Crystals of three elements: Fermi velocity and density of states near the Fermi level

The Fermi velocity and density of states near the Fermi level given here for 9 crystals of three elements are computed values. They come from LAK calculations carried out with VASP. The crystal structures were relaxed beforehand with PBEsol. The mean atomic mass is not a calculated result. It follows directly from the chemical formula.

```
crystal         mean Fermi velocity (×10⁵ m/s)  DOS within 0.2 eV of the Fermi level (states/eV per atom)  mean atomic mass (u)
AlAuSe2 (P3m1)                            2.69                                                        0.2                 95.47
HfMoGe (I4mm)                             3.17                                                        0.3                115.69
TaSiC2 (P3m1)                             3.32                                                        0.5                 58.26
WSiC2 (P-4m2)                             4.07                                                        0.7                 58.99
Ti2SiC (R-3m)                             4.57                                                        0.4                 33.96
TiTaMo2 (Pmmm)                            4.99                                                        1.1                105.18
TiTaRe2 (Pmmm)                            6.17                                                        0.5                150.31
SiPbAs2 (P3m1)                            6.82                                                        0.3                 96.28
SiSnC2 (Pmm2)                             7.02                                                        0.3                 42.70
```

No clear trend links the density of states near the Fermi level to the Fermi velocity here. Of all crystals listed, SiSnC2 has the highest Fermi velocity (7.02 ×10⁵ m/s). AlAuSe2 has the lowest Fermi velocity (2.69 ×10⁵ m/s).